## Crystals that contain lead: minimum direct gaps

Here we list minimum direct gaps for 6 crystals that contain lead. The calculations used PW91 and were run in GPAW. The structures used here come from an earlier relaxation with PBEsol. The mean atomic mass is given by the formula of each crystal. It is not a result of the calculations.

| crystal | mean atomic mass (u) | minimum direct gap (eV) |
|---|---|---|
| Hg3PbTe2Se2 (Cm) | 152.76 | 0.5 |
| CsPbIBr2 (P4/mmm) | 125.36 | 1.3 |
| PbBr2 (Pnma) | 122.34 | 3.3 |
| Zn3PbTe2Se2 (Cm) | 102.06 | 1.3 |
| PbCl2 (Pnma) | 92.70 | 4.0 |
| PbF2 (Pnma) | 81.73 | 4.5 |

The minimum direct gap is largest for PbF2 and smallest for Hg3PbTe2Se2. The values are 4.5 eV and 0.5 eV. Crystals with a higher mean atomic mass mostly have a smaller minimum direct gap. There are exceptions. One exception is PbBr2. It has a higher mean atomic mass than Zn3PbTe2Se2 (122.34 u against 102.06 u), but its minimum direct gap is larger (3.3 eV against 1.3 eV). Going down the group for one element, the minimum direct gap falls without a break: PbF2 4.5 eV, PbCl2 4.0 eV, PbBr2 3.3 eV.